Computed band gap, electron affinity and ionisation energy for a set of sheets that contain selenium

The table below lists the band gap, electron affinity and ionisation energy of 6 sheets that contain selenium, as calculated with HSE03 in VASP. Structural relaxation was carried out earlier with rev-vdW-DF2, and the relaxed structures served as input for these calculations.

| crystal | form | band gap (eV) | electron affinity (eV) | ionisation energy (eV) |
|---|---|---|---|---|
| Sn2SeS | single layer | 1.34 | 3.3 | 4.62 |
| Pb2TeSe | single layer | 1.20 | 3.4 | 4.59 |
| GeSe | 3 layers | 1.26 | 3.5 | 4.75 |
| Sn2TeSe | single layer | 0.58 | 3.5 | 4.13 |
| Ge2TeSe | single layer | 0.80 | 3.6 | 4.39 |
| ZrSn2Se6 | single layer | 0.77 | 5.5 | 6.32 |

Of the crystals in the table, Sn2SeS has the largest band gap, at 1.34 eV, and Sn2TeSe the smallest band gap, at 0.58 eV. As a broad tendency, the crystals with a larger electron affinity are the ones with a smaller band gap, though not in every case. A counterexample appears with Ge2TeSe and Sn2TeSe: with 3.6 eV against 3.5 eV, Ge2TeSe has the larger electron affinity, and still its band gap is larger, at 0.80 eV compared with 0.58 eV. If the crystals that contain tellurium are taken separately, their 3 values of band gap average 0.86 eV, whereas the others average 1.12 eV.